For 14 crystals that contain tin, the band gap and effective electron mass were calculated with LDA using GPAW, and the results are collected in the table below. The crystal structures were relaxed beforehand with r2SCAN. Note on the mean atomic mass: it follows from the composition and is not an output of the calculations. Calculations of this kind do not show whether all of these crystals can be made, and some of them exist only on paper.

```
crystal               mean atomic mass (u)  band gap (eV)  electron mass (mₑ)
CsSnF3 (R3c)                         61.72            3.6               0.713
Si3SnO8 (P3m1)                       27.58            3.2               0.790
HfSnO4 (Pmma)                        60.20            2.8               0.778
HfZn2SnO6 (R3)                       52.40            2.7               0.293
Cs2SnCl6 (Fm-3m)                     66.36            2.5               0.549
Ba2ZrSnO6 (P4/mmm)                   58.06            2.2               0.313
Mg2SiSnO6 (Cm)                       29.14            2.1               0.415
Zn2SiSnO6 (R3)                       37.35            2.1               0.252
Zn2GeSnO6 (R3)                       41.81            1.4               0.202
KLaSn2O6 (P4/mmm)                    51.14            1.4               0.209
Cs2SnBr4Cl2 (I4/mmm)                 86.12            1.4               0.418
SnSeS (Cc)                           76.58            1.3               0.252
Sn2TeS3 (C2)                         76.87            1.3               0.324
GeSnO4 (Cmmm)                        42.56            1.0               0.191
```

On the whole, the effective electron mass tends to rise with the band gap. Compare HfZn2SnO6 with Cs2SnBr4Cl2: the former has the larger band gap, at 2.7 eV against 1.4 eV, but its effective electron mass of 0.293 mₑ is smaller than the 0.418 mₑ of Cs2SnBr4Cl2. The effective electron mass ranges from 0.191 mₑ for GeSnO4 to 0.790 mₑ for Si3SnO8.